Calculations with PBEsol in VASP give the density, formation energy and volume per atom of the 11 crystals that contain tellurium collected in the table. The mean atomic mass is not a result of the calculations. It follows directly from the chemical formula.

| crystal | structure | density (g/cm³) | formation energy (eV/atom) | volume per atom (Å³) | mean atomic mass (u) |
|---|---|---|---|---|---|
| Ba4GeTe4Se | R3m | 5.359 | -1.39 | 37.532 | 121.13 |
| Mg7HgTe2Se6 | Amm2 | 4.054 | -0.98 | 28.151 | 68.73 |
| CaSn3Te4 | Pm-3m | 6.023 | -0.62 | 31.243 | 113.33 |
| Cd8Te3Se4S | R3m | 5.651 | -0.48 | 29.936 | 101.88 |
| Pt4TeS7 | R3m | 7.311 | -0.40 | 21.432 | 94.36 |
| Cd4Te2SeS | P4/mmm | 6.979 | -0.31 | 24.266 | 101.98 |
| GeSn3Te3Se | R3m | 6.277 | -0.26 | 29.450 | 111.32 |
| HfSnTe4 | I-4 | 6.203 | -0.19 | 36.034 | 134.60 |
| PtMoTe4 | P-3m1 | 8.989 | -0.17 | 24.674 | 133.57 |
| PtGeTeSe | R3m | 9.471 | -0.13 | 20.788 | 118.57 |
| Ag6AsPTe8 | Pm | 6.193 | 0.07 | 29.727 | 110.87 |

The largest volume per atom in the table belongs to Ba4GeTe4Se, at 37.532 Å³, and the smallest to PtGeTeSe, at 20.788 Å³. Crystals with a higher density mostly have a smaller volume per atom. Compare HfSnTe4 with Mg7HgTe2Se6. The density of HfSnTe4 is 6.203 g/cm³, that of Mg7HgTe2Se6 4.054 g/cm³, and yet the volume per atom of HfSnTe4 (36.034 Å³) is larger than that of Mg7HgTe2Se6 (28.151 Å³). The larger volume per atom of HfSnTe4 would by itself make it less dense than Mg7HgTe2Se6. Its atoms, however, are heavier on average, at 134.60 u against 68.73 u, and this is what makes HfSnTe4 the denser crystal, because density is the mean atomic mass divided by the volume per atom. The calculations leave open whether each of these crystals can be made, and some of them have so far existed only on paper.